**Densities of states near the Fermi level of crystals that contain lead: calculated values**

The table below gives the densities of states near the Fermi level of 12 crystals that contain lead, calculated with LDA in GPAW 26.7.0. All structures had first been relaxed with PBE, and the calculations were made on those. Unlike the other columns, the mean atomic mass is taken from the formula rather than from the calculations.

| crystal | structure | mean atomic mass (u) | DOS within 0.2 eV of the Fermi level (states/eV per atom) |
|---|---|---|---|
| BaSr3Pb4 | Cm | 153.6 | 0.46 |
| Ni3PtPb4 | R3m | 150.0 | 0.53 |
| Pb3C | P-4m2 | 158.4 | 0.56 |
| Zn2PbBi | Pm | 136.7 | 0.42 |
| GePb2C | P3m1 | 124.8 | 0.44 |
| WPb2 | P6_222 | 199.4 | 0.72 |
| Au2PbSb2 | Cmcm | 168.9 | 0.53 |
| LaNi2SnPb | I4mm | 116.4 | 0.82 |
| ZnPbSe2 | R-3m | 107.6 | 0.05 |
| TaPb2SbO6 | P4/mmm | 81.3 | 0.20 |
| Ca4Ag2PbBi | R-3m | 99.0 | 0.29 |
| SiGe2Pb | Pmn2_1 | 95.1 | 0.12 |

- In the table, LaNi2SnPb has the highest density of states near the Fermi level and ZnPbSe2 the lowest density of states near the Fermi level, with values of 0.82 states/eV per atom and 0.05 states/eV per atom respectively.
- Crystals with a higher density of states near the Fermi level tend, on the whole, to have a higher mean atomic mass as well.
- For LaNi2SnPb and BaSr3Pb4 the tendency is reversed. The density of states near the Fermi level is 0.82 states/eV per atom for LaNi2SnPb and 0.46 states/eV per atom for BaSr3Pb4, while the mean atomic mass is 116.4 u and 153.6 u, so that the mean atomic mass of LaNi2SnPb is lower despite its higher density of states near the Fermi level.
- The tendency does not hold for TaPb2SbO6 and ZnPbSe2 either. Of these two, TaPb2SbO6 has the higher density of states near the Fermi level (0.20 states/eV per atom versus 0.05 states/eV per atom), and yet its mean atomic mass of 81.3 u is lower than that of ZnPbSe2, which is 107.6 u.